# Sheets that contain selenium, computed minimum direct gap, effective electron mass and effective hole mass

7 sheets that contain selenium are listed below with their minimum direct gap, effective electron mass and effective hole mass. All values were calculated with rev-vdW-DF2 in CP2K. Before these calculations, each structure was relaxed with PBE+D3(BJ).

```
crystal            form  minimum direct gap (eV)  electron mass (mₑ)  hole mass (mₑ)
HfSe2          2 layers                      1.4               0.314             0.2
ZrSeS      single layer                      1.2               0.394             0.2
WMoTeSe3   single layer                      1.4               0.542             0.6
MoSe2          3 layers                      1.4               0.652             0.9
ZnSnSe2        2 layers                      0.8               0.430             1.0
WSeS           2 layers                      1.2               0.611             1.1
W2MoSe3S3      2 layers                      1.4               0.800             1.1
```

Averaged over the 3 crystals that contain tungsten, the effective hole mass is 0.9 mₑ. Averaged over the others, it is 0.6 mₑ. A larger effective hole mass mostly goes with a larger effective electron mass in this table. ZnSnSe2 runs against this: its effective hole mass is larger than that of WMoTeSe3 (1.0 mₑ against 0.6 mₑ), yet its effective electron mass is smaller (0.430 mₑ against 0.542 mₑ).